Below are bulk modulus, entropy at 298 K and Poisson's ratio of 8 crystals of space group P4/mmm, all computed with PBEsol using Quantum ESPRESSO.

| crystal | bulk modulus (GPa) | entropy at 298 K (J/(K·mol of atoms)) | Poisson's ratio |
|---|---|---|---|
| La2PS | 84.76 | 33 | 0.26 |
| CaPbTe2 | 42.70 | 49 | 0.27 |
| ScZrRu2 | 181.96 | 31 | 0.31 |
| LaScP2 | 82.57 | 31 | 0.24 |
| VPd | 223.47 | 31 | 0.29 |
| K4SeS | 19.37 | 42 | 0.29 |
| BaSrF4 | 66.35 | 30 | 0.31 |
| HfTaC2 | 299.75 | 20 | 0.21 |

The highest bulk modulus belongs to HfTaC2 (299.75 GPa), the lowest to K4SeS (19.37 GPa). Crystals whose entropy at 298 K is higher tend to have a lower bulk modulus. Compared with BaSrF4, La2PS has a higher entropy at 298 K (33 J/(K·mol of atoms), 30 J/(K·mol of atoms)) and still a higher bulk modulus (84.76 GPa, 66.35 GPa).